# A survey of minimum direct gaps in crystals that contain silicon

The table below lists the calculated minimum direct gaps of 18 crystals that contain silicon, obtained with HSE06 in Quantum ESPRESSO. We used crystal structures relaxed earlier with PBE. Note on the columns: the mean atomic mass is derived from the formula, not from the calculations.

| crystal | structure | mean atomic mass (u) | minimum direct gap (eV) |
|---|---|---|---|
| CaSc2Si2 | P4mm | 37 | 1.0 |
| TiSi3C4 | P3m1 | 23 | 2.2 |
| TiSi2O6 | C222 | 22 | 6.0 |
| HfSi5C6 | P3m1 | 33 | 2.0 |
| SiO2 | rutile | 20 | 7.2 |
| SiC | wurtzite | 20 | 5.1 |
| Si3N4 | P6_3/m | 20 | 6.0 |
| Cr2MoSi6 | C222 | 41 | 1.2 |
| SiC | zinc blende | 20 | 5.8 |
| TiSiO4 | P2 | 23 | 5.3 |
| SiC | P3m1 | 20 | 4.0 |
| MoSi2 | P6_222 | 51 | 1.1 |
| TiSiS4 | P2 | 34 | 1.8 |
| TiSiC2 | P6_3mc | 25 | 1.9 |
| BaSc2Si2 | P4mm | 57 | 1.3 |
| BaSi2 | Pnma | 64 | 1.4 |
| TiSi5C6 | P3m1 | 22 | 2.2 |
| OsSi | P2_13 | 109 | 1.2 |

The minimum direct gap and the mean atomic mass tend to run counter to each other, with a larger minimum direct gap generally accompanied by a lower mean atomic mass. BaSi2 does not fit this tendency: its minimum direct gap is larger than that of CaSc2Si2 (1.4 eV against 1.0 eV), yet its mean atomic mass is higher (64 u against 37 u). Likewise, the minimum direct gap of TiSi2O6 (6.0 eV) is larger than that of SiC (wurtzite) (5.1 eV), even though the mean atomic mass of TiSi2O6 is higher: 22 u against 20 u. Of the crystals in the table, 3 contain oxygen. Their mean minimum direct gap is 6.2 eV, against 2.5 eV for the others. Among these crystals, SiO2 has the largest minimum direct gap at 7.2 eV, while CaSc2Si2 has the smallest at 1.0 eV.